Films with (100) faces compared by surface energy, band gap and mean nearest-neighbour distance

For 10 films with (100) faces, we calculated surface energy, band gap and mean nearest-neighbour distance with PBE, using the unnamed plane-wave code. The results are given in the following table.

\begin{tabular}{lrrrrr}
\hline
crystal & crystal structure & film & surface energy (J/m²) & band gap (eV) & mean nearest-neighbour distance (Å) \\
\hline
SiO2(100) & rutile & 6.4 Å & 0.949 & 4.596 & 1.74 \\
ZnSiO3(100) & C2/m & 10.0 Å & 1.381 & 1.550 & 1.79 \\
Al3AsN2(100) & Imm2 & 8.2 Å & 0.879 & 1.498 & 1.97 \\
AlGaTeO6(100) & P-42\_1m & 6.9 Å & 1.100 & 1.184 & 1.89 \\
GaAlAs2(100) & Pmn2\_1 & 10.1 Å & 0.643 & 0.846 & 2.47 \\
MgIn3(100) & I4/mmm & 9.2 Å & 0.448 & 0.000 & 3.23 \\
Nb2CN(100) & Imm2 & 4.5 Å & 2.702 & 0.000 & 2.10 \\
Ca3Al2GaSb(100) & Imm2 & 4.3 Å & 0.707 & 0.000 & 2.84 \\
Co4NiRh2(100) & Imm2 & 3.9 Å & 2.281 & 0.000 & 2.39 \\
Cu2GeSe3(100) & Imm2 & 8.1 Å & 0.262 & 0.000 & 2.38 \\
\hline
\end{tabular}

Among the entries, 3 contain oxygen. Their mean band gap is 2.443 eV, compared with 0.335 eV for the rest. When the crystals are compared pairwise, the one with the larger band gap mostly has the smaller mean nearest-neighbour distance. Not every pair follows the rule. For GaAlAs2(100) the band gap is 0.846 eV and for Nb2CN(100) it is 0.000 eV, yet the mean nearest-neighbour distance of GaAlAs2(100) (2.47 Å) is larger than that of Nb2CN(100) (2.10 Å).